For 10 crystals of four elements, I calculated effective hole mass, effective electron mass and band gap with LDA in CP2K, and the table collects them. The crystal structures had been relaxed with PBE+D3(BJ) before these calculations. The column for mean atomic mass doesn't depend on the calculations at all, only on the formula.

```
crystal	structure	hole mass (mₑ)	electron mass (mₑ)	band gap (eV)	mean atomic mass (u)
MnBi2Te2Se2	R3m	0.12	0.122	0.45	127
Na2Tl2Br2O	I4/mmm	0.47	0.607	0.49	90
Mg2CdSn3O6	P4mm	1.23	0.607	0.50	51
BiSbTe2S	R3m	0.19	0.323	0.53	124
AgAsH4O4	P2/m	1.37	0.611	0.81	25
AlAsSe2S2	P-4	0.63	0.694	1.03	54
As2SeSCl2	P2_1/m	1.10	0.405	1.16	55
MgZnSn2O4	P4mm	1.26	0.503	1.38	49
AlPSe2S2	P-4	0.91	0.755	1.45	47
AsPN2Cl4	Cm	2.78	3.006	2.65	34
```

There is a tendency for mean atomic mass and effective hole mass to move in opposite directions: where the mean atomic mass is higher, the effective hole mass is usually smaller. Compare Mg2CdSn3O6 with AlPSe2S2: Mg2CdSn3O6 has the higher mean atomic mass, 51 u against 47 u, while its effective hole mass of 1.23 mₑ is larger than the 0.91 mₑ of AlPSe2S2.